Calculated refractive index, minimum direct gap and maximum zone-centre phonon frequency without LO shift of crystals that contain gallium

Here we collect the refractive index, minimum direct gap and maximum zone-centre phonon frequency without LO shift of 9 crystals that contain gallium. The values come from calculations with PBEsol, run in Quantum ESPRESSO.

| crystal | structure | long-wavelength refractive index | minimum direct gap (eV) | max. phonon at Γ, no LO shift (cm⁻¹) |
|---|---|---|---|---|
| AlGa3P4 | Amm2 | 3.180 | 1.5 | 439 |
| Sc2GaInN4 | Pmm2 | 3.046 | 1.7 | 623 |
| Al2GaP3 | P3m1 | 3.013 | 2.0 | 442 |
| GaN | NiAs type | 2.975 | 1.7 | 599 |
| GaAlN2 | C2/m | 2.541 | 2.3 | 689 |
| GaAl3N4 | Pm-3m | 2.415 | 1.9 | 674 |
| Zn2GaPN4 | I-4 | 2.351 | 2.9 | 869 |
| AlGa2N3 | P6_3mc | 2.320 | 2.5 | 804 |
| AlGa3O6 | R3 | 2.031 | 3.5 | 690 |

The maximum zone-centre phonon frequency without LO shift and the refractive index tend to move in opposite directions. A higher maximum zone-centre phonon frequency without LO shift usually goes with a lower refractive index. Zn2GaPN4 and AlGa3O6 break the pattern. The maximum zone-centre phonon frequency without LO shift is 869 cm⁻¹ for Zn2GaPN4 and 690 cm⁻¹ for AlGa3O6. The refractive index is 2.351 for Zn2GaPN4 and 2.031 for AlGa3O6, so that of Zn2GaPN4 is higher.